## Table of volume per atom, band gap and lattice parameter b for crystals of space group Ama2 that contain sulfur

We calculate the volume per atom, band gap and lattice parameter b of 6 crystals of space group Ama2 that contain sulfur. We use PBE and run the calculations in VASP. The table below shows the results.

\begin{tabular}{lrrr}
\hline
crystal & volume per atom (Å³) & band gap (eV) & b (Å) \\
\hline
SrAlInS4 & 25.43 & 2.74 & 10.571 \\
Sr2SnS4 & 27.86 & 2.47 & 10.527 \\
Li3PSeS3 & 20.70 & 2.43 & 8.027 \\
SnPb2S4 & 27.71 & 1.73 & 10.459 \\
Zn4TeSe2S & 24.10 & 1.07 & 8.176 \\
GaInAg2S4 & 23.92 & 0.00 & 8.225 \\
\hline
\end{tabular}

Sr2SnS4 has the largest volume per atom in the table, at 27.86 Å³. Li3PSeS3 has the smallest, at 20.70 Å³. The lattice parameter b and the volume per atom tend to rise together. A larger lattice parameter b usually goes with a larger volume per atom. Sr2SnS4 has a lattice parameter b of 10.527 Å and a volume per atom of 27.86 Å³. SrAlInS4 has a larger lattice parameter b, 10.571 Å. Its volume per atom, 25.43 Å³, is nonetheless smaller. This pair goes against the trend. PBE tends to overestimate volumes slightly. As a result, its densities are slightly too low.